Table of band gaps for crystals of space group Cm

For 8 crystals of space group Cm, the table gives the band gaps as calculated with rev-vdW-DF2. The calculations were run in Quantum ESPRESSO. No calculation is involved in the mean atomic mass, which is obtained from the formula.

| crystal | mean atomic mass (u) | band gap (eV) |
|---|---|---|
| Zn3GeO4 | 41.6 | 0.00 |
| Ni2P2Te3S3 | 65.8 | 0.00 |
| InGeSbTe4 | 117.1 | 0.00 |
| CdPbSe2 | 119.4 | 0.00 |
| GeBiSbSe4 | 102.8 | 0.32 |
| HgPbSe2 | 141.4 | 0.50 |
| ZnPbSe2 | 107.6 | 0.58 |
| W3TeS5 | 93.3 | 0.79 |

In this table, the band gap and the mean atomic mass show no clear relation to each other. The band gap does not move in a single direction along the series ZnPbSe2 0.58 eV, CdPbSe2 0.00 eV, HgPbSe2 0.50 eV. In this series, one element moves down a group while the rest stay the same.